Computed band gap, density and mean nearest-neighbour distance of selected crystals that contain hydrogen

The table below gives the band gap, density and mean nearest-neighbour distance of 17 crystals that contain hydrogen, which I calculated with WC in SIESTA 5.4.2. I did not calculate the mean atomic mass. It follows from the chemical formula.

\begin{tabular}{lrrrrr}
\hline
crystal & structure & band gap (eV) & density (g/cm³) & mean nearest-neighbour distance (Å) & mean atomic mass (u) \\
\hline
NaHgH3 & cubic perovskite & 0.00 & 6.2 & 2.13 & 45.3 \\
Na2ZnHgH6 & Fm-3m & 0.00 & 4.8 & 2.00 & 31.8 \\
BaPbH6 & R-3m & 0.00 & 5.6 & 2.05 & 43.8 \\
MgH2 & fluorite & 0.00 & 1.7 & 2.05 & 8.8 \\
FeHS2 & Pnnm & 0.00 & 4.3 & 1.76 & 30.2 \\
NaWH3O & P-1 & 0.00 & 6.0 & 1.90 & 37.6 \\
CaGeH6 & R-3 & 0.00 & 2.6 & 1.77 & 14.8 \\
CaMgHN & I-4m2 & 1.30 & 2.5 & 2.25 & 19.8 \\
CsRbH2 & P4/mmm & 1.98 & 3.2 & 3.06 & 55.1 \\
LaH2F & P6/mmm & 2.28 & 3.9 & 2.35 & 40.0 \\
CaHI & P6\_3/mmc & 2.65 & 4.3 & 2.63 & 56.0 \\
LiNb2HO6 & R3 & 2.82 & 5.0 & 1.75 & 29.0 \\
Rb2CaH4 & I4/mmm & 3.17 & 2.5 & 2.42 & 30.7 \\
CaHBr & P6\_3/mmc & 3.18 & 3.6 & 2.52 & 40.3 \\
Sr2H2BrCl & P4mm & 3.93 & 4.0 & 2.69 & 48.8 \\
Li2HCl & R-3m & 3.95 & 1.6 & 2.30 & 12.6 \\
SrHCl & P4/nmm & 4.04 & 3.6 & 2.66 & 41.4 \\
\hline
\end{tabular}

I see a general tendency for mean nearest-neighbour distance and band gap to increase together. The tendency does not hold for NaHgH3 and LiNb2HO6. Although NaHgH3 has the larger mean nearest-neighbour distance, 2.13 Å compared with 1.75 Å, its band gap of 0.00 eV is smaller than the 2.82 eV of LiNb2HO6. With mean nearest-neighbour distance values of 1.76 Å and 1.75 Å, FeHS2 and LiNb2HO6 are almost equal in this respect, yet their band gap differs clearly: 0.00 eV against 2.82 eV. The mean nearest-neighbour distance is largest for CsRbH2 and smallest for LiNb2HO6.